The table lists the transverse speed of sound, shear modulus and longitudinal speed of sound of 10 crystals that contain nitrogen, calculated with PET-OMat-S in UPET 0.3.1. The mean atomic mass is not a calculated result. It follows directly from the formula. The calculations do not tell us if every crystal here can be made. Some of them have not been made and exist only on paper.

```json
[
  {"crystal": "VWN2", "structure": "P-3m1", "transverse speed of sound (km/s)": 4.50, "shear modulus (GPa)": 233, "mean atomic mass (u)": 65.70, "longitudinal speed of sound (km/s)": 7.6},
  {"crystal": "HfTiCN", "structure": "P4/mmm", "transverse speed of sound (km/s)": 4.28, "shear modulus (GPa)": 174, "mean atomic mass (u)": 63.09, "longitudinal speed of sound (km/s)": 7.1},
  {"crystal": "Ta2CrWN2", "structure": "P4mm", "transverse speed of sound (km/s)": 3.32, "shear modulus (GPa)": 161, "mean atomic mass (u)": 104.29, "longitudinal speed of sound (km/s)": 6.0},
  {"crystal": "Ti2CrN3", "structure": "P-3m1", "transverse speed of sound (km/s)": 4.84, "shear modulus (GPa)": 132, "mean atomic mass (u)": 31.63, "longitudinal speed of sound (km/s)": 8.6},
  {"crystal": "NbVCrN3", "structure": "P-62c", "transverse speed of sound (km/s)": 4.43, "shear modulus (GPa)": 127, "mean atomic mass (u)": 39.64, "longitudinal speed of sound (km/s)": 8.3},
  {"crystal": "Hf2TiTaN4", "structure": "Cmmm", "transverse speed of sound (km/s)": 3.19, "shear modulus (GPa)": 124, "mean atomic mass (u)": 80.23, "longitudinal speed of sound (km/s)": 6.0},
  {"crystal": "Y6ScInN8", "structure": "C2/m", "transverse speed of sound (km/s)": 4.23, "shear modulus (GPa)": 106, "mean atomic mass (u)": 50.33, "longitudinal speed of sound (km/s)": 7.1},
  {"crystal": "Hf2Nb2CrN5", "structure": "I4/mmm", "transverse speed of sound (km/s)": 3.18, "shear modulus (GPa)": 102, "mean atomic mass (u)": 66.48, "longitudinal speed of sound (km/s)": 6.1},
  {"crystal": "ScAl2InN4", "structure": "Aem2", "transverse speed of sound (km/s)": 4.12, "shear modulus (GPa)": 74, "mean atomic mass (u)": 33.72, "longitudinal speed of sound (km/s)": 7.6},
  {"crystal": "AlIn5P2N4", "structure": "Cm", "transverse speed of sound (km/s)": 2.80, "shear modulus (GPa)": 43, "mean atomic mass (u)": 59.92, "longitudinal speed of sound (km/s)": 5.2}
]
```

There is a tendency for the transverse speed of sound to be higher when the longitudinal speed of sound is higher. ScAl2InN4 and HfTiCN run counter to this tendency. The longitudinal speed of sound of ScAl2InN4 (7.6 km/s) exceeds that of HfTiCN (7.1 km/s), whereas the transverse speed of sound of ScAl2InN4 (4.12 km/s) is lower than that of HfTiCN (4.28 km/s). Of all entries, Ti2CrN3 has the highest longitudinal speed of sound (8.6 km/s) and AlIn5P2N4 the lowest longitudinal speed of sound (5.2 km/s).